Point defects in crystals that contain oxygen and their maximum atomic spin moment and maximum gap near the Fermi level

Calculations with RPBE in SIESTA gave the maximum atomic spin moment and maximum gap near the Fermi level of 8 point defects in crystals that contain oxygen. The table shows the results. These calculations start from structures relaxed beforehand with PBEsol.

```
crystal,crystal structure,defect,max. spin moment of an atom (μB),max. gap near the Fermi level (eV)
Li2TaNbO6,R3,"Zr-doped, cell of 40 atoms",0.1,3.995
ZnO,P4_2/mnm,"P-doped, cell of 32 atoms",0.5,0.698
YTaO4,P2_1,12.5% F,0.5,3.332
KTaO3,cubic perovskite,"Ta vacancy, cell of 34 atoms",0.5,2.735
Lu2NbVO8,I-4,"Li interstitial, cell of 25 atoms",0.5,2.685
YNbO4,P2/c,"W-doped, cell of 24 atoms",0.6,2.980
NiO,R-3m,"O vacancy, cell of 27 atoms",1.4,0.572
MnNiO3,R-3,"Ni vacancy, cell of 39 atoms",2.5,0.662
```

The maximum gap near the Fermi level and the maximum atomic spin moment tend to move in opposite directions. A larger maximum gap near the Fermi level usually goes with a smaller maximum atomic spin moment. W-doped YNbO4 and P-doped ZnO break the pattern. The maximum gap near the Fermi level is 2.980 eV for W-doped YNbO4 and 0.698 eV for P-doped ZnO. The maximum atomic spin moment is 0.6 μB for W-doped YNbO4 and 0.5 μB for P-doped ZnO, so that of W-doped YNbO4 is larger. The smallest maximum atomic spin moment belongs to Zr-doped Li2TaNbO6 (0.1 μB). The largest belongs to the Ni vacancy in MnNiO3 (2.5 μB).